Using WC in GPAW, we computed the work function and density of states near the Fermi level of 9 films that contain molybdenum. The table summarizes what came out. Before these calculations, all structures had been relaxed with PBE.

```
crystal	crystal structure	film	work function (eV)	DOS within 0.2 eV of the Fermi level (states/eV per atom)
IrMo(100)	Pmma	13.4 Å	4.87	0.781
NbMo(100)	Cmmm	9.7 Å	3.80	1.328
WMoSi4(100)	C2/m	3.9 Å	4.50	1.130
W2MoSi5Ge(010)	Cm	9.2 Å	4.42	0.563
Ti4Ni3Mo2(111)	–	10 Å, Mo at the surface	4.58	1.466
W2MoSi4Ge2(010)	Imm2	19.6 Å	4.90	0.398
MoP2(010)	Cmc2_1	5.6 Å	4.95	0.591
MoSiGe(110)	I4mm	11.6 Å	4.28	0.583
MoSi2(001)	I4/mmm	3.9 Å	4.46	1.145
```

In this table, work function and density of states near the Fermi level show no clear relation to each other. W2MoSi5Ge(010) and MoSi2(001) have nearly the same work function (4.42 eV and 4.46 eV), but clearly different density of states near the Fermi level: 0.563 states/eV per atom against 1.145 states/eV per atom.